### Notes on formation energy and density in crystals that contain gold

Calculated formation energy and density for 15 crystals that contain gold (PET-OMAD-S, UPET 0.3.1). Unlike the other columns, the mean atomic mass follows from the formula alone.

| crystal | structure | mean atomic mass (u) | formation energy (eV/atom) | density (g/cm³) |
|---|---|---|---|---|
| Li2AuCl3 | P-3m1 | 52.9 | -1.123 | 4.954 |
| CuAu5 | R32 | 174.7 | 0.004 | 17.951 |
| InAuS2 | I-42d | 94.0 | -0.276 | 6.584 |
| AuSn4 | Ccce | 134.4 | -0.114 | 8.998 |
| InAu | Cm | 155.9 | -0.097 | 12.597 |
| Au7Pd | Cmmm | 185.7 | -0.037 | 18.577 |
| LiInCuAu | F-43m | 95.6 | -0.283 | 10.462 |
| In3AuAs2Se2 | P-4m2 | 106.2 | -0.217 | 6.362 |
| Cu3AuSb4 | P2/m | 109.3 | -0.012 | 9.114 |
| In2Au3SnBi3 | P3m1 | 174.0 | -0.109 | 11.042 |
| AuPd3 | Cmmm | 129.1 | -0.041 | 14.168 |
| Cu2AuCl3 | P3m1 | 71.7 | -0.210 | 6.052 |
| In3Au2Bi | R3m | 157.9 | -0.173 | 10.628 |
| AlAu | P2_1/m | 112.0 | -0.421 | 10.941 |
| LiAu2As2 | I4/mmm | 110.1 | -0.049 | 8.969 |

The highest formation energy in the table is that of CuAu5 (0.004 eV/atom), the lowest that of Li2AuCl3 (-1.123 eV/atom). Most crystals with a higher mean atomic mass have a higher formation energy too, but the trend is not strict. Compare In3Au2Bi with Cu3AuSb4: In3Au2Bi has the higher mean atomic mass (157.9 u against 109.3 u) but the lower formation energy (-0.173 eV/atom against -0.012 eV/atom). For the 3 entries that contain lithium, the mean formation energy comes to -0.485 eV/atom, against -0.142 eV/atom for the others.